### Computed minimum direct gap and electron affinity for a set of films that contain chlorine

Calculated values of minimum direct gap and electron affinity are reported here for 10 films that contain chlorine. They were obtained with Quantum ESPRESSO at the PBEsol level.

```
crystal            crystal structure                               film  minimum direct gap (eV)  electron affinity (eV)
Cs2Ga2Br3Cl3(110)               Fmm2                             11.3 Å                    0.973                    4.68
LiCl(110)                          –             7 Å, Li at the surface                    5.168                    1.61
CuCl(11-20)                 wurtzite                              7.4 Å                    1.362                    4.00
CsRbCl2(10-10)                 P-3m1                             16.0 Å                    4.583                    1.77
RbK2Cl3(110)                  I4/mmm                             12.7 Å                    4.910                    1.23
BaCl2(001)                      Pnma                              4.7 Å                    5.873                    2.03
Al2Ga2P2NCl3(100)                  –             10 Å, N at the surface                    2.124                    4.39
Cu2BrCl(010)                  Pmc2_1                             19.9 Å                    0.787                    4.26
Li2HCl(10-10)                   R-3m                              6.7 Å                    2.965                    1.81
Si3GeCl(010)                       –  13 Å, H-capped, Cl at the surface                    0.477                    5.27
```

Si3GeCl(010) shows the largest electron affinity of all entries, 5.27 eV. At the other end of the range lies RbK2Cl3(110), with 1.23 eV. The electron affinity and the minimum direct gap are inversely correlated in this set: a larger electron affinity is mostly accompanied by a smaller minimum direct gap. A comparison of BaCl2(001) and CsRbCl2(10-10) runs against this tendency. BaCl2(001) has the larger electron affinity of the two (2.03 eV against 1.77 eV), while its minimum direct gap (5.873 eV) is larger than that of CsRbCl2(10-10) (4.583 eV).